Maximum shift of a host atom and defect formation energy for hydrogen interstitials

Here we collect 14 hydrogen interstitials. For each one the table gives the maximum shift of a host atom and defect formation energy, calculated with PBEsol using GPAW 26.7.0.

| crystal | crystal structure | defect | max. shift of a host atom (Å) | defect formation energy (eV) |
|---|---|---|---|---|
| GaAlAs2 | Cm | H interstitial, cell of 33 atoms | 0.37 | 1.556 |
| ZnS | I-4m2 | H interstitial, −1% biaxial strain in the (001) plane, cell of 33 atoms | 0.59 | 2.446 |
| Ge | P6_3/mmc | H interstitial, cell of 37 atoms | 0.45 | 1.344 |
| LiCl | rock salt | H interstitial, cell of 33 atoms | 0.15 | 2.689 |
| Al5GaAs6 | P3m1 | H interstitial, cell of 37 atoms | 0.27 | 1.459 |
| B2AsP | P-4m2 | H interstitial, cell of 33 atoms | 0.48 | 2.232 |
| ZrCuSiP | P4/nmm | H interstitial, cell of 33 atoms | 0.14 | 0.763 |
| WO3 | ReO3 type | H interstitial, cell of 33 atoms | 0.00 | 2.371 |
| SiGe2C | Pmn2_1 | H interstitial, cell of 33 atoms | 1.53 | 0.280 |
| Zr2As3Se | P4mm | H interstitial, cell of 25 atoms | 0.08 | 0.840 |
| CoNiSi4 | R-3m | H interstitial, cell of 25 atoms | 0.18 | 1.016 |
| BAsC2 | Pmm2 | H interstitial, +1% biaxial strain in the (100) plane, cell of 33 atoms | 0.56 | -0.069 |
| ZnPd | P4/mmm | H interstitial, cell of 33 atoms | 0.17 | 0.685 |
| Ga2HgS4 | I-4 | H interstitial, cell of 36 atoms | 0.36 | 1.334 |

Knowing the defect formation energy of one of these crystals tells you little about its maximum shift of a host atom.

The defect energies are for neutral defects, with atoms exchanged with the pure elements.